## Table of volume per atom and minimum direct gap for crystals that contain beryllium

We consider 6 crystals that contain beryllium. For each of them, volume per atom and minimum direct gap were calculated with revTPSS, using VASP.

| crystal | structure | volume per atom (Å³) | minimum direct gap (eV) |
|---|---|---|---|
| BeS | zinc blende | 14.485 | 5.784 |
| BeSe | zinc blende | 17.233 | 4.581 |
| BeTe | zinc blende | 22.506 | 3.839 |
| BeBi3PS4 | P-43m | 24.442 | 0.839 |
| Be4Te3Se | P-43m | 21.141 | 2.000 |
| BeSnAs2 | R3m | 22.347 | 0.297 |

The volume per atom ranges from 14.485 Å³ for BeS to 24.442 Å³ for BeBi3PS4. So BeBi3PS4 has the largest value, and BeS has the smallest. Compare any two crystals in the table. In most cases, the one with the larger volume per atom has the smaller minimum direct gap. BeTe and Be4Te3Se run against this tendency. Although BeTe has the larger volume per atom (22.506 Å³, compared with 21.141 Å³ for Be4Te3Se), its minimum direct gap of 3.839 eV is larger than the 2.000 eV of Be4Te3Se. The volume per atom hardly separates BeTe from BeSnAs2: 22.506 Å³ against 22.347 Å³. The minimum direct gap separates them clearly: 3.839 eV against 0.297 eV. Take BeS 14.485 Å³, BeSe 17.233 Å³, BeTe 22.506 Å³. From one member to the next, a single element is replaced by the one below it in its group. Each step increases the volume per atom.